We report work function and surface energy of 16 films with (11-20) faces, all computed with PBEsol using VASP.

```
crystal          crystal structure    film  work function (eV)  surface energy (J/m²)
HfSe(11-20)                WC type   7.0 Å                 3.6                  1.673
ZrHfCN(11-20)                 P3m1   8.0 Å                 3.6                  3.094
SrSi2(11-20)             CdI2 type   5.9 Å                 3.6                  0.792
Y2Sc2Si3(11-20)              P-6m2  11.8 Å                 3.8                  1.120
TaRu(11-20)                   R-3m   8.7 Å                 4.1                  2.516
InAg(11-20)                WC type   7.9 Å                 4.1                  0.549
VN(11-20)                  WC type   8.1 Å                 4.1                  3.668
AlCo(11-20)                WC type   5.4 Å                 4.2                  2.211
InAuSn(11-20)                 R-3m   4.7 Å                 4.2                  0.638
Ti2Sn(11-20)              P6_3/mmc   9.4 Å                 4.4                  1.528
FeCo2(11-20)                 P-6m2   6.1 Å                 4.4                  2.655
AlGaAu(11-20)                 R-3m   4.3 Å                 4.5                  1.064
GeSnSb2(11-20)                 R3m   7.3 Å                 4.6                  0.346
CoPd(11-20)                   R-3m   6.6 Å                 4.6                  2.079
Fe2Si(11-20)                 P-3m1   3.9 Å                 4.8                  2.331
PtTe2(11-20)             CdI2 type   6.1 Å                 5.0                  0.807
```

Surface energy and work function show no clear relation in this table. The surface energy is highest for VN(11-20), at 3.668 J/m², and lowest for GeSnSb2(11-20), at 0.346 J/m².